## Calculated transverse speed of sound, elastic constant C13 and elastic constant C33 for crystals of space group P4/mmm

Calculated data: transverse speed of sound, elastic constant C13 and elastic constant C33 of 10 crystals of space group P4/mmm. Method: EAM. Program: LAMMPS.

| crystal | transverse speed of sound (km/s) | C13 (GPa) | C33 (GPa) |
|---|---|---|---|
| Co2NiCu | 2.784 | 143.27 | 214.2 |
| FeCo2Ni | 2.576 | 146.74 | 190.2 |
| FeNi6Pt | 2.519 | 163.73 | 218.6 |
| Co9Ni2Pt | 2.447 | 159.89 | 219.1 |
| FeCo2Pd | 2.399 | 147.85 | 200.8 |
| Ta5CoMo4 | 2.391 | 163.42 | 282.8 |
| Fe3Ni4Pt | 2.257 | 151.14 | 206.8 |
| Ta3W | 2.177 | 175.88 | 291.0 |
| FeCo2Pt | 1.937 | 170.03 | 201.6 |
| NiPt | 1.849 | 195.58 | 239.7 |

There is a tendency here. Crystals with a higher transverse speed of sound usually have a lower elastic constant C13. An example that breaks the trend is FeNi6Pt, whose transverse speed of sound of 2.519 km/s is higher than the 2.257 km/s of Fe3Ni4Pt, but whose elastic constant C13 of 163.73 GPa is higher than the 151.14 GPa of Fe3Ni4Pt.